# Crystals that contain manganese: volume per atom and maximum atomic spin moment

Listed here are 20 crystals that contain manganese, each with its volume per atom and maximum atomic spin moment as calculated in VASP at the PBE level.

```json
[
  {"crystal": "BaMnPd3B", "structure": "Pnma", "volume per atom (Å³)": 18.1, "max. spin moment of an atom (μB)": 3.82},
  {"crystal": "Y3Mn4Ga4", "structure": "Immm", "volume per atom (Å³)": 18.9, "max. spin moment of an atom (μB)": 3.13},
  {"crystal": "MnFeCoPt", "structure": "P4mm", "volume per atom (Å³)": 13.2, "max. spin moment of an atom (μB)": 3.52},
  {"crystal": "Ta3Mn2FeC", "structure": "Fd-3m", "volume per atom (Å³)": 13.3, "max. spin moment of an atom (μB)": 1.47},
  {"crystal": "Lu2Mn3Cr", "structure": "Cmcm", "volume per atom (Å³)": 16.1, "max. spin moment of an atom (μB)": 2.12},
  {"crystal": "La2MnAl6Au", "structure": "P4mm", "volume per atom (Å³)": 20.9, "max. spin moment of an atom (μB)": 3.30},
  {"crystal": "MnZnSe2", "structure": "R3m", "volume per atom (Å³)": 24.7, "max. spin moment of an atom (μB)": 4.32},
  {"crystal": "MnFePd6", "structure": "P4/mmm", "volume per atom (Å³)": 14.9, "max. spin moment of an atom (μB)": 3.91},
  {"crystal": "SrV4Mn3O12", "structure": "Im-3", "volume per atom (Å³)": 10.4, "max. spin moment of an atom (μB)": 3.95},
  {"crystal": "MnFeAs", "structure": "P4/nmm", "volume per atom (Å³)": 13.5, "max. spin moment of an atom (μB)": 3.26},
  {"crystal": "Mn5Ni8Sn3", "structure": "R-3m", "volume per atom (Å³)": 13.5, "max. spin moment of an atom (μB)": 3.60},
  {"crystal": "MnAgO2", "structure": "P6_3/mmc", "volume per atom (Å³)": 12.7, "max. spin moment of an atom (μB)": 3.69},
  {"crystal": "Ta4Mn5Cr3", "structure": "P-6m2", "volume per atom (Å³)": 13.5, "max. spin moment of an atom (μB)": 1.05},
  {"crystal": "Mn2CoNiSb2", "structure": "R3m", "volume per atom (Å³)": 16.7, "max. spin moment of an atom (μB)": 3.50},
  {"crystal": "MnPbO3", "structure": "P6_3/mmc", "volume per atom (Å³)": 13.1, "max. spin moment of an atom (μB)": 2.73},
  {"crystal": "Hf9Mn4As", "structure": "P6_3/mmc", "volume per atom (Å³)": 18.5, "max. spin moment of an atom (μB)": 1.20},
  {"crystal": "LiMnC2O6", "structure": "R32", "volume per atom (Å³)": 10.1, "max. spin moment of an atom (μB)": 3.85},
  {"crystal": "TaMnN2", "structure": "P-6m2", "volume per atom (Å³)": 10.0, "max. spin moment of an atom (μB)": 2.45},
  {"crystal": "MnFe2Pt3", "structure": "P4/mmm", "volume per atom (Å³)": 14.3, "max. spin moment of an atom (μB)": 3.69},
  {"crystal": "Zr6Mn7Ga8Ge8", "structure": "I4/mmm", "volume per atom (Å³)": 16.1, "max. spin moment of an atom (μB)": 3.06}
]
```

We could not find any clear connection between the maximum atomic spin moment and the volume per atom in these crystals. A similar maximum atomic spin moment does not guarantee a similar volume per atom, as BaMnPd3B and LiMnC2O6 show. Their maximum atomic spin moment values are 3.82 μB and 3.85 μB, but their volume per atom values are 18.1 Å³ and 10.1 Å³. Averaged over the 4 crystals that contain oxygen, the volume per atom is 11.6 Å³, compared with 16.0 Å³ for the rest. It is worth remembering that PBE usually overestimates volumes slightly, and the densities are correspondingly slightly too low.